Calculated values of formation energy and mean nearest-neighbour distance follow for 9 crystals that contain silver. Method: PBE. Program: CP2K.

```
crystal            formation energy (eV/atom)  mean nearest-neighbour distance (Å)
FeAgAs (P4/nmm)                        0.0588                               2.4609
Al4Ag3 (Amm2)                          0.0202                               2.7279
Al5Ag (P2/m)                           0.0038                               2.8026
Ag2AuSn (Pm)                          -0.0383                               2.9619
CsAgO (I4/mmm)                        -0.7528                               2.4098
K3AgSe2O8 (P-3m1)                     -1.0466                               1.9730
TaAgO3 (R-3c)                         -2.0741                               2.0936
NaTa2AgO6 (R3)                        -2.4061                               2.0778
BaGaAgF6 (P312)                       -2.6759                               2.0767
```

Ag2AuSn has the largest mean nearest-neighbour distance in the table, at 2.9619 Å, and K3AgSe2O8 the smallest, at 1.9730 Å. As a rule, though with exceptions, a crystal with a larger mean nearest-neighbour distance here also has a higher formation energy.

One exception: Ag2AuSn has a larger mean nearest-neighbour distance than FeAgAs, 2.9619 Å against 2.4609 Å, but a lower formation energy, -0.0383 eV/atom against 0.0588 eV/atom. A further exception is NaTa2AgO6 against K3AgSe2O8. Its mean nearest-neighbour distance is larger, 2.0778 Å to 1.9730 Å, but its formation energy, -2.4061 eV/atom, is lower than the -1.0466 eV/atom of K3AgSe2O8.